### Results for point defects in crystals that contain carbon: density of states near the Fermi level and distance to the site's neighbours

The table below lists the density of states near the Fermi level and distance to the site's neighbours of 19 point defects in crystals that contain carbon, calculated with LDA in the unnamed code.

| crystal | crystal structure | defect | DOS within 0.4 eV of the Fermi level (states/eV per atom) | mean distance to neighbours (Å) |
|---|---|---|---|---|
| Si6SnC | P-42m | B-doped, cell of 32 atoms | 0.24 | 1.7017 |
| SiGe2C | R3m | P-doped, cell of 28 atoms | 0.17 | 1.8319 |
| VC | rock salt | 12.5% Ti | 0.49 | 2.0788 |
| Mo2C | Pbcn | 6.25% W | 0.54 | 2.0859 |
| Ti4VCrC4 | C2/m | B-doped, cell of 30 atoms | 0.55 | 2.0930 |
| WMo2C3 | P-6m2 | Cr-doped, cell of 24 atoms | 0.22 | 2.1251 |
| TiTaNbC3 | P3m1 | Mo-doped, cell of 24 atoms | 0.34 | 2.1818 |
| TaNbC2 | P-6m2 | Mo-doped, cell of 36 atoms | 0.70 | 2.2095 |
| Ta2Nb4C3 | Cm | Hf-doped, cell of 27 atoms | 0.47 | 2.2237 |
| TiTa3C3 | R3m | Zr-doped, cell of 28 atoms | 0.40 | 2.2694 |
| TaC | rock salt | Na-doped, cell of 54 atoms | 0.28 | 2.2701 |
| Ti6C5N | C2/m | S-doped, cell of 36 atoms | 0.24 | 2.2812 |
| Hf4CN2 | I4/mmm | O-doped, cell of 35 atoms | 0.41 | 2.2936 |
| Si4Ge2C | Cm | 8.33% Ga | 0.08 | 2.3417 |
| ZrHfC | Pmn2_1 | Na-doped, cell of 24 atoms | 0.68 | 2.3937 |
| NbSiC2 | P6_3mc | As-doped, cell of 32 atoms | 0.40 | 2.4199 |
| WSiC2 | P6_3mc | 25% Bi | 0.32 | 2.4551 |
| Si2Ge3C | Imm2 | 16.7% Bi | 0.16 | 2.4849 |
| Zr5Si2C3 | R-3m | As-doped, cell of 30 atoms | 0.33 | 2.8000 |

Of the crystals listed, Mo-doped TaNbC2 has the highest density of states near the Fermi level, at 0.70 states/eV per atom, while Si4Ge2C with 8.33% Ga has the lowest, at 0.08 states/eV per atom. I see no clear relation between the density of states near the Fermi level and the distance to the site's neighbours in this table. Averaged over the 3 crystals that contain germanium, the density of states near the Fermi level is 0.14 states/eV per atom. For the rest of the table the mean is 0.41 states/eV per atom.